**Computed values for crystals of space group P2_1 that contain platinum: density, formation energy, lattice parameter c and lattice parameter b**

The density, formation energy, lattice parameter c and lattice parameter b of 7 crystals of space group P2_1 that contain platinum are shown below. They were computed with VASP at the PBEsol level.

| crystal | density (g/cm³) | formation energy (eV/atom) | c (Å) | b (Å) |
|---|---|---|---|---|
| TiPtSiGe | 9.122 | -0.605 | 7.245 | 6.2476 |
| Al2NiPt | 9.599 | -0.854 | 4.731 | 4.7611 |
| NiPtSiGe | 10.649 | -0.375 | 5.019 | 4.5457 |
| MgAlPt2 | 12.111 | -0.865 | 4.993 | 4.9447 |
| Pt2Bi3P | 12.771 | -0.246 | 6.512 | 6.4660 |
| Pt2Bi3Sb | 12.818 | -0.300 | 6.660 | 6.6591 |
| Pt2Bi3As | 12.916 | -0.258 | 6.559 | 6.5437 |

Among these crystals, the lattice parameter b is largest for Pt2Bi3Sb and smallest for NiPtSiGe. The values are 6.6591 Å and 4.5457 Å. Crystals with a higher density mostly have a larger lattice parameter b as well. Compare NiPtSiGe and TiPtSiGe. The density is 10.649 g/cm³ for NiPtSiGe and 9.122 g/cm³ for TiPtSiGe. The lattice parameter b is 4.5457 Å for NiPtSiGe and 6.2476 Å for TiPtSiGe. So NiPtSiGe has the higher density but the smaller lattice parameter b.